Debye temperature and maximum zone-centre phonon frequency without LO shift of crystals that contain silicon

For 12 crystals that contain silicon, we calculated the Debye temperature and maximum zone-centre phonon frequency without LO shift with SevenNet-0 in SevenNet, and the results are collected in the table below.

| crystal | structure | elastic Debye temperature (K) | max. phonon at Γ, no LO shift (cm⁻¹) |
|---|---|---|---|
| NiPtSi | I-4m2 | 221.37 | 333 |
| TiVSi4 | F222 | 518.84 | 349 |
| Co2NiRuSi8 | C2/m | 238.89 | 350 |
| CoRuSi2 | P2_1 | 396.76 | 355 |
| NiRuSi2 | Pmn2_1 | 396.16 | 367 |
| ZrVSi4 | P2/c | 409.14 | 374 |
| ZrHfTi2Si4 | Pm | 421.48 | 380 |
| Ni3IrSi4 | Pm | 336.37 | 396 |
| ZrTaSiC | R3m | 377.55 | 518 |
| WSiC2 | P-4m2 | 345.09 | 685 |
| In4SiO8 | C2/m | 388.99 | 882 |
| SiGeSn2O8 | I-4m2 | 549.41 | 927 |

For these crystals, knowing the Debye temperature gives little indication of the maximum zone-centre phonon frequency without LO shift. For the 4 entries that contain nickel, the mean maximum zone-centre phonon frequency without LO shift is 362 cm⁻¹, against 559 cm⁻¹ for the others. Similar Debye temperatures do not guarantee similar maximum zone-centre phonon frequencies without LO shift: CoRuSi2 and In4SiO8 have Debye temperatures of 396.76 K and 388.99 K but maximum zone-centre phonon frequencies without LO shift of 355 cm⁻¹ and 882 cm⁻¹. SiGeSn2O8 shows the highest maximum zone-centre phonon frequency without LO shift in the set, 927 cm⁻¹, and NiPtSi the lowest, 333 cm⁻¹.